**Values of maximum atomic spin moment and maximum gap near the Fermi level for point defects in crystals that contain magnesium**

This table contains calculated maximum atomic spin moment and maximum gap near the Fermi level for 7 point defects in crystals that contain magnesium. Method: B3LYP. Code: VASP. The atomic positions and cell shapes come from an earlier relaxation with PBE.

| crystal | crystal structure | defect | max. spin moment of an atom (μB) | max. gap near the Fermi level (eV) |
|---|---|---|---|---|
| MgZnW2O8 | P2 | Ta-doped, cell of 24 atoms | 0.1 | 3.7 |
| SrMg2N2 | P-3m1 | Sr interstitial, cell of 31 atoms | 0.0 | 2.5 |
| MgZn2O3 | Cmc2_1 | Zn vacancy (site 2 of 2), cell of 23 atoms | 0.5 | 2.1 |
| MgRh2O4 | spinel | Cu-doped, cell of 56 atoms | 0.5 | 1.8 |
| MgCd2O3 | P-3m1 | Cd vacancy, cell of 23 atoms | 0.3 | 1.4 |
| MgHgS2 | R3m | P-doped, cell of 28 atoms | 0.1 | 1.1 |
| Mg3Sb2 | P-3m1 | Sb vacancy, cell of 29 atoms | 0.0 | 0.7 |

The maximum gap near the Fermi level does not follow the maximum atomic spin moment in any consistent way here.